**Volume per atom and minimum direct gap in a set of crystals that contain sodium**

This table collects r2SCAN results for the volume per atom and minimum direct gap of 15 crystals that contain sodium. I performed the calculations with VASP. Note on the mass column: these values follow from the formulas and were not computed.

| crystal | volume per atom (Å³) | minimum direct gap (eV) | mean atomic mass (u) |
|---|---|---|---|
| Cs2NaBiI6 (Fm-3m) | 47.20 | 2.838 | 126 |
| NaIn3Sb2Te2 (P-4m2) | 36.94 | 0.471 | 108 |
| Cs2NaBiCl6 (Fm-3m) | 31.98 | 4.369 | 71 |
| Na3YBr6 (Fm-3m) | 34.55 | 3.831 | 64 |
| CsRbNaYCl6 (F-43m) | 30.37 | 5.667 | 54 |
| NaCu2SbS4 (I-42m) | 21.65 | 0.572 | 50 |
| NaAgGeS3 (P2_1) | 23.65 | 1.919 | 50 |
| KNaSe (half-Heusler) | 32.43 | 2.569 | 47 |
| NaAuC2N2 (R-3) | 17.28 | 1.784 | 45 |
| NaCu7O4 (C2/m) | 13.60 | 1.072 | 44 |
| NaLaTi2O6 (P4/mmm) | 11.70 | 2.642 | 35 |
| Na2InH4IO4 (P4/nmm) | 14.30 | 3.707 | 30 |
| NaAs3H2O9 (P-1) | 11.55 | 3.660 | 26 |
| NaPF4 (R-3m) | 11.82 | 3.412 | 22 |
| Na2CO3 (C2/m) | 11.16 | 4.961 | 18 |

In terms of volume per atom, Cs2NaBiI6 (47.20 Å³) and Na2CO3 (11.16 Å³) mark the two ends of the set. I observe a tendency for the mean atomic mass to increase along with the volume per atom, with some exceptions. An exception: KNaSe has a larger volume per atom than CsRbNaYCl6 (32.43 Å³ against 30.37 Å³), yet its mean atomic mass of 47 u is lower than the 54 u of CsRbNaYCl6. Among the crystals, 3 contain caesium. Their mean volume per atom is 36.52 Å³, compared with 20.05 Å³ for the others.